Calculated mean nearest-neighbour distance and energy above the bulk of single layers that contain sulfur

The table lists the mean nearest-neighbour distance and energy above the bulk of 15 single layers that contain sulfur, all calculated with MACE-MPA-0+D3(BJ) in MACE 0.3.16.

| crystal | mean nearest-neighbour distance (Å) | energy above the bulk (J/m²) |
|---|---|---|
| Ga2NiS4 | 2.2844 | 0.32 |
| PtS2 | 2.3864 | 0.66 |
| W2MoS6 | 2.4074 | 0.54 |
| AlInS3 | 2.4210 | 0.32 |
| WMoSeS3 | 2.4260 | 0.51 |
| ZnIn2S4 | 2.4269 | 0.48 |
| W2SeS3 | 2.4282 | 0.54 |
| W3Se2S4 | 2.4355 | 0.53 |
| HfPtS4 | 2.4473 | 0.55 |
| ZrPtSe2S2 | 2.4885 | 0.58 |
| HfPtSe3S | 2.5152 | 0.60 |
| HfS2 | 2.5403 | 0.38 |
| ZrHf2S6 | 2.5429 | 0.41 |
| HfSn4S10 | 2.5720 | 0.39 |
| Bi2Te2S | 3.0163 | 0.42 |

The largest mean nearest-neighbour distance in the table belongs to Bi2Te2S (3.0163 Å), the smallest to Ga2NiS4 (2.2844 Å). Between the mean nearest-neighbour distance and the energy above the bulk, no clear relation can be seen in these results. With a mean nearest-neighbour distance of 2.4210 Å for AlInS3 and 2.4355 Å for W3Se2S4, the two are almost alike in this respect, while their energies above the bulk of 0.32 J/m² and 0.53 J/m² differ clearly.